**Band gap and effective electron mass across crystals that contain zinc**

We calculated the band gap and effective electron mass of 9 crystals that contain zinc with PBE, using VASP, and collected the results in the table below.

```
crystal         structure  band gap (eV)  electron mass (mₑ)
ZnCd2Te2Se           Imm2           0.48               0.055
Zn4HgTe5             Imm2           0.53               0.050
Zn6Hg2SeS7           P3m1           0.75               0.110
Na2MnZnP2           P-4m2           0.78               0.476
Zn3Cd5S8               Cm           1.22               0.135
Zn3Al2GaIn3O12         Cm           1.52               0.226
Mg2Zn3O5               Cm           1.52               0.239
Mg3Zn4CdS8             Pm           2.20               0.203
Mg3ZnSn2O8             Pm           2.27               0.269
```

On the whole, the effective electron mass and the band gap rise together, though not in every case. The tendency does not hold for Na2MnZnP2 and Mg3Zn4CdS8. With 0.476 mₑ, Na2MnZnP2 has a larger effective electron mass than Mg3Zn4CdS8 (0.203 mₑ), while its band gap, 0.78 eV, is smaller than that of Mg3Zn4CdS8 (2.20 eV). By band gap, Mg3ZnSn2O8 comes out on top with 2.27 eV and ZnCd2Te2Se at the bottom with 0.48 eV. Crystals that contain magnesium (3 of them) average 2.00 eV in band gap, against 0.88 eV for the remainder.